The table lists the volume per atom, density of states near the Fermi level and formation energy of 10 crystals of space group Pmmm. All values come from calculations with PBEsol in VASP.

| crystal | volume per atom (Å³) | DOS within 0.2 eV of the Fermi level (states/eV per atom) | formation energy (eV/atom) |
|---|---|---|---|
| MnNi5PdPt | 11.852 | 1.499 | −0.04 |
| FeCo2Pt | 11.910 | 0.997 | −0.03 |
| FeCoAuPd | 13.507 | 0.864 | 0.07 |
| Ta2AlCo | 14.919 | 0.859 | −0.13 |
| Ti3MoSi4 | 14.121 | 0.601 | −0.51 |
| Ti3NbGe4 | 15.781 | 0.585 | −0.49 |
| Ti2SiGe | 14.852 | 0.581 | −0.56 |
| Hf2TiTaSi4 | 15.877 | 0.528 | −0.48 |
| CsKCa2Sb2 | 44.156 | 0.292 | −0.56 |
| CdGeB4 | 10.516 | 0.223 | 0.52 |

The table shows a tendency for the volume per atom to be smaller when the formation energy is higher. Compared with Ti2SiGe, Hf2TiTaSi4 has a higher formation energy (−0.48 eV/atom against −0.56 eV/atom) and still a volume per atom that is larger (15.877 Å³ against 14.852 Å³). At 44.156 Å³, the volume per atom of CsKCa2Sb2 is the largest in the table. The smallest volume per atom belongs to CdGeB4, with 10.516 Å³.